## Calculated minimum direct gap, effective hole mass and density of crystals that contain oxygen

The values in the table come from PBEsol calculations in VASP and give the minimum direct gap, effective hole mass and density of 16 crystals that contain oxygen.

| crystal | structure | minimum direct gap (eV) | hole mass (mₑ) | density (g/cm³) |
|---|---|---|---|---|
| NaO | P-62m | 2.27 | 2.599 | 2.629 |
| KGaSiO4 | P6_3 | 4.07 | 2.517 | 3.210 |
| YScH6O6 | P-6 | 4.03 | 1.034 | 3.562 |
| NaNbO3 | P4mm | 2.57 | 1.593 | 4.408 |
| Ca2TaBiO6 | Amm2 | 3.40 | 1.569 | 4.478 |
| TaAlSi2O8 | I-4m2 | 4.33 | 1.892 | 5.569 |
| LiTaO3 | Fd-3m | 3.09 | 1.250 | 5.712 |
| Zr3SiO8 | Pmmm | 1.43 | 1.071 | 5.858 |
| SnPbB2O6 | R-3 | 3.83 | 1.843 | 6.087 |
| HfTiSiGeO8 | Imm2 | 1.40 | 1.686 | 6.286 |
| NaLaTa2O7 | P4/mmm | 2.26 | 1.020 | 6.468 |
| Ba3SrTa2O9 | P6_3/mmc | 3.91 | 2.516 | 6.786 |
| MgHfO3 | Cmce | 3.45 | 1.422 | 7.006 |
| SnPbOF2 | Pmmn | 2.13 | 1.981 | 7.126 |
| Ba2CdHgO4 | Pmn2_1 | 0.72 | 1.847 | 7.848 |
| Mg2Pt3O8 | P6_3mc | 1.09 | 4.180 | 8.602 |

The effective hole mass ranges from 1.020 mₑ for NaLaTa2O7 to 4.180 mₑ for Mg2Pt3O8. The table shows no clear relation between the effective hole mass and the density. Although KGaSiO4 and Ba3SrTa2O9 share almost the same effective hole mass (2.517 mₑ and 2.516 mₑ), their density is clearly different, 3.210 g/cm³ and 6.786 g/cm³.